The table lists 7 films that contain nitrogen. For each, it gives the surface energy and ionisation energy. The values were calculated with PBEsol in GPAW.

| crystal | crystal structure | film | surface energy (J/m²) | ionisation energy (eV) |
|---|---|---|---|---|
| AlBN2(010) | Pmc2_1 | 15.0 Å | 2.907 | 5.31 |
| Ge2SiN4(010) | P2_1/m | 6.0 Å | 2.276 | 6.25 |
| AlB2N3(010) | Cc | 12.1 Å | 2.247 | 5.35 |
| AlIn3N4(11-20) | P3m1 | 5.1 Å | 1.529 | 5.19 |
| InN(110) | zinc blende | 14.1 Å | 1.470 | 5.26 |
| YSc2InN4(100) | I4/mmm | 9.3 Å | 1.035 | 3.75 |
| In2PN(11-20) | R3m | 7.6 Å | 0.565 | 5.10 |

Of all the crystals, Ge2SiN4(010) reached the highest ionisation energy: 6.25 eV. YSc2InN4(100) had the lowest ionisation energy: 3.75 eV. A higher surface energy generally went with a higher ionisation energy. This was a tendency, not a strict rule. AlBN2(010) went against this. Its surface energy was higher than that of Ge2SiN4(010) (2.907 J/m² against 2.276 J/m²). Yet its ionisation energy was lower: 5.31 eV against 6.25 eV.